What follows are calculated maximum shift of a host atom and defect formation energy for 7 point defects in crystals that contain arsenic. I did the calculations in UPET at the PET-MAD-S 1.6+D3(BJ) level.

```
crystal    crystal structure                               defect  max. shift of a host atom (Å)  defect formation energy (eV)
Ga3In2As5                R3m    In interstitial, cell of 31 atoms                           2.47                         2.392
SrCaAsI                 Pmm2         Sr vacancy, cell of 31 atoms                           1.96                         3.044
Al5GaAs6                  Cm     H interstitial, cell of 37 atoms                           0.46                         1.640
In2SbAs                P-4m2         As vacancy, cell of 31 atoms                           0.44                         2.612
Al4SbAs2P              P-42m  As-on-Sb antisite, cell of 64 atoms                           0.13                        −1.026
SrAgAs              P6_3/mmc  As-on-Ag antisite, cell of 24 atoms                           0.08                         0.800
Al4GaAs5                 I-4  Ga-on-Al antisite, cell of 30 atoms                           0.01                         0.319
```

- The spread in defect formation energy is set by the Sr vacancy in SrCaAsI, at 3.044 eV, and the As-on-Sb antisite in Al4SbAs2P, at −1.026 eV.
- As far as I can see, defect formation energy and maximum shift of a host atom tend to rise together here.
- One case that goes against this is the Sr vacancy in SrCaAsI and the In interstitial in Ga3In2As5: the Sr vacancy in SrCaAsI has the higher defect formation energy of the two (3.044 eV against 2.392 eV), yet its maximum shift of a host atom of 1.96 Å is smaller than the 2.47 Å of the In interstitial in Ga3In2As5.

I treated the defects as neutral and took the pure elements as the source and sink of exchanged atoms.